For 7 crystals that contain gallium, the table gives the band gaps as calculated with PBE+D3(BJ) in ABINIT 10.8.3. All crystal structures are relaxed beforehand with PBEsol. The calculations do not produce the mean atomic mass, which follows from the chemical formula. Calculations of this kind do not show whether all of these crystals can be made, and some of them exist only on paper.

```
crystal      structure  mean atomic mass (u)  band gap (eV)
GaInAs2            R3m                  83.6          0.000
GaIn3Sb4         P-43m                 112.7          0.000
GaInSb2            R3m                 107.0          0.000
Al2Ga2B3As7      I-4m2                  53.6          0.637
AlGa3In2P6        P3m1                  54.3          0.741
Al2Ga3As2P3       Imm2                  50.6          1.458
Al4GaInP6         C222                  39.9          1.616
```

Crystals that contain aluminium, 4 in number, reach a mean band gap of 1.113 eV, while the others reach 0.000 eV. Crystals with a larger band gap tend to have a lower mean atomic mass, although the trend is not strict. Compared with Al2Ga2B3As7, AlGa3In2P6 has a larger band gap (0.741 eV against 0.637 eV) but a higher mean atomic mass (54.3 u against 53.6 u), contrary to the trend.